Computed density of states near the Fermi level, defect formation energy and outward shift of the neighbours for point defects in crystals that contain germanium

This table covers 8 point defects in crystals that contain germanium. The density of states near the Fermi level, defect formation energy and outward shift of the neighbours shown for each were computed with r2SCAN+D3(BJ), and the runs were done in the unnamed plane-wave code.

| crystal | crystal structure | defect | DOS within 0.4 eV of the Fermi level (states/eV per atom) | defect formation energy (eV) | mean outward shift of neighbours (Å) |
|---|---|---|---|---|---|
| GeSeS | P-3m1 | S-on-Ge antisite (next to 6 Se), cell of 54 atoms | 0.14 | 1.3 | 0.00 |
| Ge2Sn3 | R-3m | Ge-on-Sn antisite (next to 3 Ge and 1 Sn), cell of 30 atoms | 0.06 | 0.2 | -0.13 |
| Zr2TaGe2 | P4/mbm | Ta vacancy, cell of 39 atoms | 0.48 | 2.6 | -0.01 |
| SiGe2SnSe4S4 | Pm | Sn-on-S antisite (next to 2 Ge and 1 Si), cell of 24 atoms | 0.21 | 0.8 | 0.07 |
| Li4MgHg2Ge | R3m | Li-on-Hg antisite (14-fold site), cell of 32 atoms | 0.24 | 0.3 | 0.00 |
| SiGeSn | P3m1 | Ge vacancy (next to 4 Si), cell of 23 atoms | 0.18 | 2.0 | -0.62 |
| Si3Ge7C4 | R3m | Ge-on-Si antisite (next to 3 Ge and 1 Si), cell of 42 atoms | 0.14 | 0.2 | 0.04 |
| Si4Ge3Sn4C5 | Pm | Sn vacancy (site 1 of 4), cell of 31 atoms | 0.17 | 2.8 | 0.24 |

The defect formation energy and the outward shift of the neighbours do not show any clear connection across these crystals. In this table, the Sn vacancy in Si4Ge3Sn4C5 has the largest outward shift of the neighbours, at 0.24 Å, and the Ge vacancy in SiGeSn the smallest, at -0.62 Å.